The table below gives the defect formation energy and outward shift of the neighbours for 10 point defects in crystals that contain magnesium. All numbers come from SevenNet-l3i5+D3(BJ) calculations run in SevenNet.

```
crystal    crystal structure                                      defect  defect formation energy (eV)  mean outward shift of neighbours (Å)
MgSn2Br6               P-31m         Mg-on-Sn antisite, cell of 27 atoms                        -1.896                                  -0.3
Mg3ZnF8                 Immm   F vacancy (site 2 of 3), cell of 35 atoms                         6.238                                  -0.2
Mg4Ta2Se9              P-3c1  Mg vacancy (site 1 of 2), cell of 29 atoms                         3.053                                  -0.1
MgTiO3                   R-3         Ti-on-Mg antisite, cell of 40 atoms                         0.709                                  -0.1
Mg2GeSnN4                 Pc   N vacancy (site 2 of 4), cell of 31 atoms                         2.656                                   0.0
MgZnCdO3              P2_1/m         Zn-on-Mg antisite, cell of 24 atoms                         2.923                                   0.0
Mg3ZnS3O                Amm2         Mg-on-Zn antisite, cell of 32 atoms                        -1.121                                   0.1
Mg4ZnO5                 R-3m  Mg vacancy (site 1 of 2), cell of 39 atoms                         7.958                                   0.1
MgZnO2                 P-4m2                Mg vacancy, cell of 31 atoms                         8.248                                   0.2
MgCl2                   R-3m                Cl vacancy, cell of 35 atoms                         0.335                                   0.2
```

There is no obvious pattern linking the outward shift of the neighbours to the defect formation energy in these data. Among these crystals, the defect formation energy is highest for the Mg vacancy in MgZnO2, with 8.248 eV. It is lowest for the Mg-on-Sn antisite in MgSn2Br6, with -1.896 eV.

All defects here carry no charge. The energies refer to atoms exchanged with the pure elements.